Computed c-axis product of resistivity and mean free path, lattice parameter c and mean nearest-neighbour distance for a set of crystals of space group P4/nmm

We calculated the c-axis product of resistivity and mean free path, lattice parameter c and mean nearest-neighbour distance of 17 crystals of space group P4/nmm with PBEsol in Quantum ESPRESSO 7.5. The results are collected in the table below.

\begin{tabular}{lrrr}
\hline
crystal & c-axis product of resistivity and mean free path (×10⁻¹⁶ Ω m²) & c (Å) & mean nearest-neighbour distance (Å) \\
\hline
AlAg & 11.683 & 7.9536 & 2.785 \\
NbSiAs & 64.397 & 7.8795 & 2.595 \\
PdRu & 10.558 & 7.7023 & 2.628 \\
IrRu & 4.763 & 7.6007 & 2.670 \\
RhRu & 5.151 & 7.5605 & 2.653 \\
VWN & 48.373 & 7.3953 & 2.092 \\
TaVN & 23.854 & 7.3509 & 2.103 \\
TiVC & 10.866 & 7.3361 & 2.009 \\
ZrVN & 10.476 & 7.2867 & 2.088 \\
InCu & 6.840 & 7.2838 & 2.636 \\
TiVN & 17.624 & 7.1222 & 1.972 \\
NiRu & 6.411 & 7.0589 & 2.513 \\
ZrAg & 15.458 & 6.5262 & 2.878 \\
ZrCu & 13.388 & 6.3443 & 2.681 \\
TiRuGe & 23.932 & 6.0660 & 2.579 \\
VCr & 6.116 & 5.8049 & 2.473 \\
AlCu & 13.778 & 5.1813 & 2.510 \\
\hline
\end{tabular}

Among these crystals, the c-axis product of resistivity and mean free path ranges from 4.763 ×10⁻¹⁶ Ω m² for IrRu to 64.397 ×10⁻¹⁶ Ω m² for NbSiAs. There is no clear trend linking the c-axis product of resistivity and mean free path to the mean nearest-neighbour distance in this set of crystals. TaVN and TiRuGe have nearly the same c-axis product of resistivity and mean free path (23.854 ×10⁻¹⁶ Ω m² and 23.932 ×10⁻¹⁶ Ω m²), but clearly different mean nearest-neighbour distances (2.103 Å and 2.579 Å).